Table of band gaps for crystals that contain aluminium

Scope: 11 crystals that contain aluminium. Quantities: band gaps. Method: mBJ, run in VASP 6.6.1. Before these calculations, all structures had been relaxed with PBEsol. The mean atomic mass is given for reference. It comes from the formula, not from the calculations.

```
crystal,structure,band gap (eV),mean atomic mass (u)
AlHO2,Pnnm,7.914,15
TaAlO4,Pbcn,4.713,45
La3YAl4O12,Im-3m,4.218,40
Ga3AlN4,P-43m,3.450,37
InAlN2,P3m1,1.544,42
AlB3As4,P-43m,1.311,45
AlBAs2,P-4m2,1.254,47
AlCuSn2P4,I-4,1.216,56
LiAl10CuO16,P2/m,1.149,21
Al10GaInP6N6,P1,0.551,30
CrAl2B2,Imm2,0.000,26
```

Of all entries, AlHO2 has the largest band gap (7.914 eV). The smallest belongs to CrAl2B2 (0.000 eV). In this table, the band gap and the mean atomic mass show no clear relation.